For 16 crystals of space group P6_3/mmc, the volume per atom, Young's modulus and maximum zone-centre phonon frequency without LO shift come from calculations with PBEsol in the unnamed code. The table collects them.

```
crystal    volume per atom (Å³)  Young's modulus (GPa)  max. phonon at Γ, no LO shift (cm⁻¹)
LaInGe                   25.275                   85.3                                216.96
In3Co                    22.994                   15.7                                227.38
Ge                       22.832                  113.0                                289.74
YMgGe                    20.986                  114.0                                308.65
GaInS3                   20.922                   73.2                                369.12
Si                       20.034                  149.4                                503.48
LiTi2                    15.779                   73.7                                474.41
Nb2SbC                   15.518                  213.2                                617.08
NbPt3                    15.391                  289.0                                189.77
Hf2RuC                   14.775                  246.8                                545.40
MnNiSn                   14.361                  128.6                                247.65
TiNb2AlC2                12.832                  329.8                                670.11
YTaN2                    11.824                  431.0                                659.80
GaInO3                   11.547                  201.6                                650.45
CdWN2                    11.245                  203.0                                656.16
LiTaO2                    9.409                  279.7                                678.39
```

As a tendency, the volume per atom is smaller in crystals whose maximum zone-centre phonon frequency without LO shift is higher. YMgGe and NbPt3 go against this. YMgGe has a higher maximum zone-centre phonon frequency without LO shift (308.65 cm⁻¹ against 189.77 cm⁻¹), yet its volume per atom is larger (20.986 Å³ against 15.391 Å³). Likewise, Si and MnNiSn run against the tendency. For Si, the maximum zone-centre phonon frequency without LO shift is 503.48 cm⁻¹ and the volume per atom is 20.034 Å³. For MnNiSn, the values are 247.65 cm⁻¹ and 14.361 Å³. So Si has the higher maximum zone-centre phonon frequency without LO shift but the larger volume per atom. At the top of the range in volume per atom is LaInGe, with 25.275 Å³. At the bottom is LiTaO2, with 9.409 Å³.